## Calculated density and band gap of crystals that contain strontium

Listed here are 10 crystals that contain strontium with their density and band gap, all calculated at the AM05 level using Quantum ESPRESSO 7.5. Some of these crystals exist only on paper, and calculations of this sort do not show which of them can be made.

```
crystal                    density (g/cm³)  band gap (eV)
KSrCO3F (P-6m2)                       3.00            4.3
SrHF (half-Heusler)                   3.67            4.5
SrO (zinc blende)                     4.00            2.6
SrO (P6_3/mmc)                        4.28            2.8
SrF2 (fluorite)                       4.28            7.0
Sr2VReS6 (Fm-3m)                      5.00            0.0
SrTiO3 (P4mm)                         5.12            1.9
SrTiO3 (cubic perovskite)             5.13            1.9
SrCuSeF (P4/nmm)                      5.84            1.3
SrPbO3 (Imma)                         7.64            0.5
```

Crystals with a higher density tend to have a smaller band gap. The tendency does not hold for SrF2 against KSrCO3F: the density is higher for SrF2 (4.28 g/cm³ against 3.00 g/cm³), whereas its band gap is larger (7.0 eV against 4.3 eV).

SrTiO3 (cubic perovskite) and Sr2VReS6 are a further exception: SrTiO3 (cubic perovskite) has the higher density (5.13 g/cm³ against 5.00 g/cm³), yet its band gap is larger (1.9 eV against 0.0 eV). SrF2 has the largest band gap in the table (7.0 eV), and Sr2VReS6 the smallest band gap (0.0 eV). The 4 crystals that contain fluorine have a mean band gap of 4.3 eV, against 1.6 eV for the rest.